The table below lists the gap between filled and empty levels and maximum atomic spin moment of 13 point defects in crystals that contain bromine, all calculated with PBE in Quantum ESPRESSO.

```
crystal,crystal structure,defect,gap between filled and empty levels (eV),max. spin moment of an atom (μB)
Na2BrCl,R-3m,"Cl vacancy, cell of 27 atoms",0.08,0.02
CsPb2Br5,I4/mcm,"Ba-doped, cell of 32 atoms",0.00,0.07
ZnSnBr6,–,"Al-doped, sheet, cell of 32 atoms",0.00,0.08
KInBr2,P-3m1,"Br interstitial, cell of 37 atoms",0.00,0.10
CsBr,I4/mmm,"Cs vacancy, −1.5% biaxial strain in the (001) plane, cell of 31 atoms",0.00,0.12
K3BrCl2,P-6m2,"K vacancy (next to 6 Cl), cell of 23 atoms",0.00,0.14
Bi4BrCl3O4,Amm2,"Bi interstitial, cell of 25 atoms",0.22,0.16
Cs6ZnCdBr10,I-42m,"Cs interstitial, cell of 37 atoms",0.34,0.18
KNaBr2F8,I422,"Br interstitial, cell of 25 atoms",0.58,0.18
CaPdBr6,R-3,"Ag-doped, cell of 32 atoms",0.00,0.22
Cs3Sb2Br9,P-3m1,"H interstitial, cell of 29 atoms",0.37,0.26
Li4Br3Cl,Pm-3m,"Te-doped, cell of 32 atoms",0.37,0.38
NaBiBr2F2,P4mm,"Br-on-Na antisite, +2% biaxial strain in the (001) plane, cell of 24 atoms",0.44,0.89
```

- The largest maximum atomic spin moment in the table belongs to the Br-on-Na antisite in NaBiBr2F2 (0.89 μB), and the smallest to the Cl vacancy in Na2BrCl (0.02 μB).
- Sorting the table by gap between filled and empty levels shows the maximum atomic spin moment mostly rising with it, so crystals with a larger gap between filled and empty levels usually have a larger maximum atomic spin moment.
- The Cl vacancy in Na2BrCl and the Cs vacancy in CsBr break the pattern: the Cl vacancy in Na2BrCl has the larger gap between filled and empty levels of the two (0.08 eV versus 0.00 eV), and still its maximum atomic spin moment (0.02 μB) is smaller than that of the Cs vacancy in CsBr (0.12 μB).
- A further exception is found in the Bi interstitial in Bi4BrCl3O4 and Ag-doped CaPdBr6, where the Bi interstitial in Bi4BrCl3O4 has the larger gap between filled and empty levels of the two (0.22 eV versus 0.00 eV) while its maximum atomic spin moment (0.16 μB) is smaller than that of Ag-doped CaPdBr6 (0.22 μB).